Crystals of space group I-42d that contain arsenic, calculated formation energy and lattice parameter c

This table covers 6 crystals of space group I-42d that contain arsenic. Listed are formation energy and lattice parameter c, calculated at the SevenNet-0 level with SevenNet. The mean atomic mass column is derived from the formula and was not calculated.

```
crystal  formation energy (eV/atom)  mean atomic mass (u)    c (Å)
CdGeAs2                       -0.10                 83.72  11.3985
MgSnAs2                       -0.33                 73.21  12.1510
CdSiAs2                       -0.14                 72.58  11.0838
ZnGeAs2                       -0.17                 71.96  11.3598
MgGeAs2                       -0.29                 61.69  11.2898
MgSiAs2                       -0.32                 50.56  11.0563
```

The table shows a tendency for lattice parameter c to be larger where mean atomic mass is higher. An exception: CdGeAs2 has a mean atomic mass of 83.72 u against 73.21 u for MgSnAs2, so the higher value, but a lattice parameter c of 11.3985 Å against 12.1510 Å, which is smaller. Replacing one element by the next heavier one in its group raises lattice parameter c each time: MgSiAs2 11.0563 Å, MgGeAs2 11.2898 Å, MgSnAs2 12.1510 Å. MgSnAs2 has the largest lattice parameter c, 12.1510 Å, and MgSiAs2 the smallest, 11.0563 Å.